### Data on ionisation energy, electron affinity and minimum direct gap for films that contain nitrogen

Listed below are 10 films that contain nitrogen with their ionisation energy, electron affinity and minimum direct gap, all calculated with r2SCAN+rVV10 in VASP. Prior to these calculations, PBE was used to relax the structures.

| crystal | crystal structure | film | ionisation energy (eV) | electron affinity (eV) | minimum direct gap (eV) |
|---|---|---|---|---|---|
| AlGaAsN(11-20) | R3m | 5.4 Å | 5.27 | 4.8 | 0.86 |
| AlGa2N3(11-20) | P3m1 | 6.4 Å | 6.01 | 3.9 | 2.19 |
| MgZrN2(11-20) | R-3m | 6.4 Å | 4.17 | 2.2 | 2.06 |
| GaN(10-10) | wurtzite | 11.2 Å | 5.92 | 4.2 | 1.76 |
| Al5As2N3(100) | I-4m2 | 7.1 Å | 3.94 | 3.7 | 0.22 |
| AlNO4(100) | I-4 | 9.2 Å | 7.72 | 4.6 | 3.21 |
| GaAlN2(11-20) | P3m1 | 4.8 Å | 5.69 | 3.8 | 1.86 |
| Sc2AlN3(10-10) | – | 8 Å, Sc at the surface | 4.05 | 3.0 | 1.07 |
| ScN(110) | rock salt | 16.0 Å | 3.53 | 3.1 | 0.82 |
| YScN2(110) | P4/mmm | 4.7 Å | 3.03 | 2.2 | 0.80 |

Crystals with a larger electron affinity mostly have a higher ionisation energy as well, though not without exceptions. AlGaAsN(11-20) and AlGa2N3(11-20) run against this tendency: AlGaAsN(11-20) has the larger electron affinity of the two (4.8 eV against 3.9 eV), yet its ionisation energy is lower (5.27 eV against 6.01 eV).